This entry covers 12 point defects in crystals that contain gallium. Their maximum gap near the Fermi level and maximum shift of a host atom come from PBEsol calculations run in VASP 6.6.1.

| crystal | crystal structure | defect | max. gap near the Fermi level (eV) | max. shift of a host atom (Å) |
|---|---|---|---|---|
| MgGa3InCdO8 | R3m | O vacancy (next to 1 Cd and 3 Ga), cell of 27 atoms | 0.603 | 0.462 |
| GaInN2 | I-42d | Kr interstitial, cell of 33 atoms | 0.239 | 1.426 |
| GaIn3O6 | R3 | In-on-Ga antisite, cell of 40 atoms | 1.360 | 0.153 |
| GaAl3N4 | P3m1 | Ga-on-Al antisite (site 1 of 3), cell of 32 atoms | 3.239 | 0.053 |
| Al2Ga3InN6 | Cm | N vacancy (next to 2 Al and 2 Ga), cell of 35 atoms | 1.827 | 0.177 |
| ScAlGaInO6 | R3 | In-on-Ga antisite, cell of 40 atoms | 3.013 | 0.167 |
| Al5GaN6 | P3m1 | Al vacancy (site 4 of 5), cell of 47 atoms | 1.925 | 0.242 |
| Al6GaP7 | R3m | Al-on-P antisite (site 7 of 7), cell of 42 atoms | 0.311 | 0.258 |
| Al2GaB3N6 | P31m | Ga-on-Al antisite, cell of 36 atoms | 3.829 | 0.050 |
| GaIn2P3 | P3m1 | P vacancy (next to 1 Ga and 3 In), +0.5% biaxial strain in the (0001) plane, cell of 23 atoms | 0.241 | 0.277 |
| GaInP2 | P-4m2 | P-on-In antisite, cell of 32 atoms | 0.345 | 0.130 |
| MgGa4CdO8 | F-43m | O vacancy (next to 1 Cd and 3 Ga), cell of 27 atoms | 1.030 | 0.595 |

Looking at the maximum gap near the Fermi level, the Kr interstitial in GaInN2 is at the low end of the table with 0.239 eV and the Ga-on-Al antisite in Al2GaB3N6 at the high end with 3.829 eV. Crystals with a larger maximum shift of a host atom mostly have a smaller maximum gap near the Fermi level. The Al vacancy in Al5GaN6 and the P-on-In antisite in GaInP2 go against this: the Al vacancy in Al5GaN6 has a maximum shift of a host atom of 0.242 Å and the P-on-In antisite in GaInP2 one of 0.130 Å, but the maximum gap near the Fermi level is 1.925 eV for the Al vacancy in Al5GaN6 and 0.345 eV for the P-on-In antisite in GaInP2, so that of the Al vacancy in Al5GaN6 is larger. On average, the maximum gap near the Fermi level comes to 2.357 eV for the 6 crystals that contain aluminium and to 0.636 eV for the remaining ones.